GPAW 26.7.0 calculations at the PBE+D3(BJ) level gave the electron affinity and ionisation energy of 11 films that contain boron shown in the table. Before the calculations, the structures were relaxed using PBE.

```
crystal            crystal structure                    film  electron affinity (eV)  ionisation energy (eV)
B3PN2(010)                        Cm                   5.3 Å                   5.332                     5.3
B2AsN(010)                      C2/m                   5.3 Å                   4.792                     5.1
AlB2AsP2(11-20)                 P3m1                   8.7 Å                   4.607                     5.1
BAs(110)                 zinc blende                  10.2 Å                   4.525                     5.0
GaBP2(11-20)                    P3m1                   8.8 Å                   4.334                     5.0
GaBAs2(11-20)                    R3m                  11.2 Å                   4.236                     4.6
Al5B5Sb2N8(11-20)                  –  7 Å, Sb at the surface                   3.869                     4.9
Al5B5As2N8(11-20)                  –  7 Å, As at the surface                   3.798                     5.2
BAsO4(100)                       I-4                   4.6 Å                   3.630                     6.4
Al5B5P2N8(11-20)                   –   7 Å, P at the surface                   3.612                     5.3
AlBN2(11-20)                       –   7 Å, N at the surface                   2.506                     5.0
```

The values show no clear connection between ionisation energy and electron affinity. Of the crystals in the table, 5 contain aluminium. Their mean electron affinity is 3.678 eV, while that of the others is 4.475 eV. With 5.332 eV, B3PN2(010) has the largest electron affinity in the table, while AlBN2(11-20) has the smallest, 2.506 eV.